Crystals that contain nickel and their computed volume per atom and density

We calculated volume per atom and density for 12 crystals that contain nickel. The method was SevenNet-0, and the program was SevenNet 0.13.0. The mean atomic mass column is derived from the formula alone.

```
crystal	structure	volume per atom (Å³)	mean atomic mass (u)	density (g/cm³)
Cr2NiO4	spinel	10.871	32.4	4.95
FeNiB2	Pmn2_1	8.027	34.0	7.04
FeNiO2	P3m1	10.135	36.6	6.00
TiNiSiGe	Pmn2_1	14.151	51.8	6.08
Al2NiRu	P4/mmm	12.952	53.4	6.85
ZrTiNi2	Heusler	15.157	64.1	7.02
CoNiAs2	Pnnm	13.983	66.9	7.94
CoNi2Pd	P-6m2	12.167	70.7	9.65
Ni4Re	I4/m	11.646	84.2	12.00
In2Ni3Ag	I4mm	16.315	85.6	8.71
Ni2AuSi	Heusler	12.771	85.6	11.13
Ni3PtTe3Se	P3m1	18.713	104.1	9.24
```

- For the density, Cr2NiO4 marks the low end of the table and Ni4Re the high end.
- Sorting by the mean atomic mass roughly sorts the crystals by the density as well, in the same direction.
- Ni3PtTe3Se and Ni4Re go against the tendency. The mean atomic mass is higher for Ni3PtTe3Se, at 104.1 u against 84.2 u. Its density is still lower, at 9.24 g/cm³ against 12.00 g/cm³.
- Ni3PtTe3Se is less dense than Ni4Re, although its atoms are heavier. Its atoms take up more room, with 18.713 Å³ per atom against 11.646 Å³. Density is mean atomic mass over volume per atom, so the larger volume accounts for the difference.